The mean nearest-neighbour distance, minimum direct gap and formation energy of 9 crystals that contain oxygen were calculated with PBE, using VASP 6.6.1, and are collected in the table.

| crystal | structure | mean nearest-neighbour distance (Å) | minimum direct gap (eV) | formation energy (eV/atom) |
|---|---|---|---|---|
| LaAlO3 | Cm | 1.9016 | 3.6 | -3.099 |
| ScGaO3 | P6_3/mmc | 1.9923 | 2.8 | -2.683 |
| RbLaMgMoO6 | F-43m | 2.1238 | 2.0 | -2.465 |
| Zr3Ti2Pb5O15 | R3m | 2.0758 | 2.7 | -2.421 |
| Na4VAlO6 | F222 | 2.0215 | 1.6 | -2.103 |
| Bi2SiO5 | Cmc2_1 | 1.9136 | 2.7 | -1.848 |
| MoGePbO6 | P312 | 1.9991 | 0.8 | -1.683 |
| AlIn3Cd2O8 | R-3m | 2.0856 | 1.1 | -1.674 |
| InCuC2O6 | R-3 | 1.4897 | 0.2 | -1.231 |

Of all the entries, LaAlO3 has the largest minimum direct gap, at 3.6 eV. The smallest is that of InCuC2O6, at 0.2 eV. The formation energy tends to fall as the minimum direct gap rises. Compare Bi2SiO5 with RbLaMgMoO6: the minimum direct gap is 2.7 eV and 2.0 eV respectively, so Bi2SiO5 has the larger minimum direct gap, yet its formation energy is higher (-1.848 eV/atom against -2.465 eV/atom).